For 17 crystals that contain silicon, the elastic constant C12 and elastic constant C44 given below were obtained from MACE-MPA-0 calculations performed with MACE 0.3.16.

| crystal | structure | C12 (GPa) | C44 (GPa) |
|---|---|---|---|
| NdAuIrSi3 | P-6m2 | 286.2 | 7.02 |
| Pt8SiGe3 | P-6m2 | 248.9 | 27.36 |
| Co4PtRu2Si2Ge2 | P3m1 | 189.8 | 37.75 |
| Ni5Ru2Si2Ge2 | P3m1 | 179.6 | 23.98 |
| Co2NiSi2 | P3m1 | 176.0 | 53.91 |
| Co3Mo3SiGe2 | P-6 | 162.5 | 114.11 |
| WSiGe | P4mm | 159.3 | 148.51 |
| HfTaSi2 | P4/mmm | 145.1 | 39.53 |
| CoRuSi4 | R-3m | 142.5 | 30.07 |
| WMoSi2Ge2 | P4/mmm | 122.7 | 136.86 |
| CoPtSi4 | R-3m | 121.8 | 44.00 |
| ZnBeSi2As4 | I-42m | 58.9 | 49.96 |
| Si12SnC3 | P3m1 | 58.4 | 29.95 |
| Si3Sn | P3m1 | 51.5 | 28.41 |
| SiGe | R-3m | 48.3 | 41.06 |
| NaCdSi | P4/nmm | 13.1 | 15.57 |
| SiO2 | I-42d | −40.7 | 21.21 |

The highest elastic constant C12 in the table is that of NdAuIrSi3, at 286.2 GPa, whereas SiO2, at −40.7 GPa, has the lowest. A comparison of the elastic constant C44 with the elastic constant C12 reveals no clear trend for the crystals listed. Averaged over the 3 crystals that contain platinum, the elastic constant C12 is 186.8 GPa, and over the others 111.7 GPa.